## Calculated band gaps of crystals of four elements

For 19 crystals of four elements, the table gives the band gaps as calculated with PBEsol in GPAW 26.7.0. Before the calculations, each structure was relaxed with r2SCAN. The column of mean atomic mass comes from the formula, not from the calculations.

| crystal | structure | mean atomic mass (u) | band gap (eV) |
|---|---|---|---|
| LuScTa2O8 | Cm | 59.2 | 3.60 |
| AlGa4InN6 | P3 | 42.1 | 1.78 |
| ScTi2AgO6 | I-42m | 34.5 | 1.51 |
| ZnAu2SiS4 | Pmn2_1 | 77.0 | 1.35 |
| BaHgGeSe4 | Ama2 | 103.8 | 1.27 |
| Ba2TaAlO6 | P4/mmm | 57.9 | 0.84 |
| LiTa2AgS6 | R3 | 66.9 | 0.74 |
| MgCd3Te2Se2 | P3m1 | 96.8 | 0.43 |
| GeSnTeSe | R3m | 99.5 | 0.39 |
| ZnCd3Te2Se2 | Cm | 102.0 | 0.37 |
| Cd4TeSeS2 | Amm2 | 90.0 | 0.26 |
| Ti3Nb3Al2C4 | P3m1 | 43.7 | 0.00 |
| TiPtSiGe | Pmn2_1 | 85.9 | 0.00 |
| Si3Ge2PbC2 | Cmm2 | 57.6 | 0.00 |
| TiTa2WSi4 | Pmm2 | 88.2 | 0.00 |
| PdWMoSi3 | Amm2 | 78.4 | 0.00 |
| TiNi8Si6Ge | R3 | 47.4 | 0.00 |
| BeAg2PbSe4 | I-4 | 93.5 | 0.00 |
| TaFePb2O6 | Pmm2 | 74.7 | 0.00 |

No clear relation between mean atomic mass and band gap appears in these data. For the 4 crystals that contain oxygen, the mean band gap is 1.49 eV, compared with 0.44 eV for the rest. Whether every crystal listed can be synthesized is not established by these calculations. Some are known only on paper.